Calculated net spin moment per atom and work function of films that contain iron

Here you find 13 films that contain iron with their net spin moment per atom and work function, each calculated with revPBE in SIESTA. All calculations use geometries relaxed beforehand with PBEsol.

```
crystal,crystal structure,film,net moment per atom (μB),work function (eV)
Mg3Fe3Cl2F10(100),–,"10 Å, Cl at the surface",0.666,5.75
Mg3Fe3H2F10(100),–,"10 Å, H at the surface",0.667,4.55
MgFeF4(100),–,"10 Å, F at the surface",0.667,4.99
NbFeO4(100),Cmmm,13.0 Å,0.751,5.64
Fe2Ni3Pt3(111),–,"8 Å, Pt at the surface",1.088,5.11
Fe9Pt5Ru6(111),–,"11 Å, Ru at the surface",1.155,5.02
FeNi3(111),–,"8 Å, Ni at the surface",1.216,4.62
SrFe2O3(100),Cmmm,3.8 Å,1.333,2.78
Fe2Co3Ni3(111),–,"8 Å, Co at the surface",1.585,4.64
FeCoO2(110),P4/mmm,8.5 Å,1.750,3.80
FeCoNi(100),I4mm,3.7 Å,1.768,3.66
Fe2CoPd(110),P4/mmm,3.8 Å,1.997,4.27
Fe4Ni(100),C2/m,5.7 Å,2.357,3.61
```

In general, a larger work function goes with a smaller net spin moment per atom in this table. Fe2CoPd(110) and SrFe2O3(100) go against the tendency. The work function of Fe2CoPd(110) is larger (4.27 eV, compared with 2.78 eV), and still its net spin moment per atom is larger: 1.997 μB compared with 1.333 μB. Averaged over the 3 crystals that contain fluorine, the work function comes to 5.10 eV. The other crystals give a mean of 4.31 eV. Mg3Fe3H2F10(100) (4.55 eV) and Fe2Co3Ni3(111) (4.64 eV) hardly differ in work function. Their net spin moment per atom values, 0.667 μB and 1.585 μB, differ clearly.